Below are the band gap, surface energy, ionisation energy and electron affinity of 12 films with (010) faces. All values were calculated with r2SCAN in VASP.

\begin{tabular}{lrrrrrr}
\hline
crystal & crystal structure & film & band gap (eV) & surface energy (J/m²) & ionisation energy (eV) & electron affinity (eV) \\
\hline
YScN2(010) & C2/m & 14.9 Å & 0.5 & 2.5 & 3.043 & 2.584 \\
AlGa2In2P5(010) & Cm & 6.0 Å & 0.8 & 0.9 & 5.606 & 4.776 \\
ZnSiAsP(010) & Cc & 11.6 Å & 1.0 & 0.9 & 5.601 & 4.588 \\
Ge6TeSe5(010) & Cm & 5.9 Å & 1.1 & 0.3 & 5.317 & 4.200 \\
TlAgSe(010) & Pnma & 6.9 Å & 1.1 & 0.3 & 4.885 & 3.746 \\
Al2In2BP5(010) & Cm & 7.7 Å & 1.5 & 0.7 & 5.637 & 4.142 \\
Nb2O5(010) & Pmmn & 19.3 Å & 1.6 & 0.8 & 6.083 & 4.445 \\
InI(010) & Cmcm & 18.6 Å & 1.7 & 0.1 & 4.862 & 3.116 \\
TaVO5(010) & P2\_1/m & 7.5 Å & 2.0 & 0.6 & 6.946 & 4.960 \\
Li3AlGa2Se3S3(010) & Cm & 11.0 Å & 2.5 & 0.1 & 6.023 & 3.493 \\
Al2AsN(010) & Cm & 3.6 Å & 2.7 & 0.4 & 5.784 & 3.062 \\
YNbO4(010) & Imm2 & 6.6 Å & 4.7 & 0.8 & 6.962 & 2.309 \\
\hline
\end{tabular}

A higher ionisation energy tended to go with a larger band gap. AlGa2In2P5(010) and InI(010) went against this. AlGa2In2P5(010) had the higher ionisation energy, 5.606 eV against 4.862 eV, but its band gap, 0.8 eV, was smaller than the 1.7 eV of InI(010). YNbO4(010) had the largest band gap, 4.7 eV, and YScN2(010) the smallest, 0.5 eV.